**A computational survey of maximum atomic spin moment and density of states near the Fermi level in crystals of two elements**

Calculated values of the maximum atomic spin moment and density of states near the Fermi level are presented for 10 crystals of two elements. The calculations were carried out with GPAW 26.7.0 at the WC level. The crystal structures had previously been relaxed with PBEsol. The mean atomic mass listed in the table is obtained from the composition alone and not from the calculations.

| crystal | structure | max. spin moment of an atom (μB) | mean atomic mass (u) | DOS within 0.2 eV of the Fermi level (states/eV per atom) |
|---|---|---|---|---|
| Fe4N | Pm-3m | 2.877 | 47 | 1.09 |
| Fe3N | P6_322 | 1.859 | 45 | 0.94 |
| Mn2P | P-62m | 2.443 | 47 | 0.88 |
| VO2 | P4_2/mnm | 0.993 | 28 | 0.50 |
| TiGa2 | P6/mmm | 0.000 | 62 | 0.93 |
| MnSi | P2_13 | 0.942 | 42 | 0.68 |
| MnPt7 | Cmmm | 3.506 | 178 | 1.23 |
| GaFe3 | Fm-3m | 2.334 | 59 | 0.83 |
| Fe3Pt | P4/mmm | 2.740 | 91 | 0.97 |
| MnPd7 | Cmmm | 3.692 | 100 | 1.55 |

The largest maximum atomic spin moment in the table belongs to MnPd7 (3.692 μB), and the smallest to TiGa2 (0.000 μB). A higher density of states near the Fermi level is, for the most part, accompanied by a larger maximum atomic spin moment. One exception is Fe3N relative to Mn2P. The density of states near the Fermi level is 0.94 states/eV per atom for Fe3N and 0.88 states/eV per atom for Mn2P, but the maximum atomic spin moment of Fe3N, 1.859 μB, is smaller than the 2.443 μB of Mn2P. For Fe3N and TiGa2, the density of states near the Fermi level differs only slightly (0.94 states/eV per atom versus 0.93 states/eV per atom), while the maximum atomic spin moment differs clearly (1.859 μB versus 0.000 μB).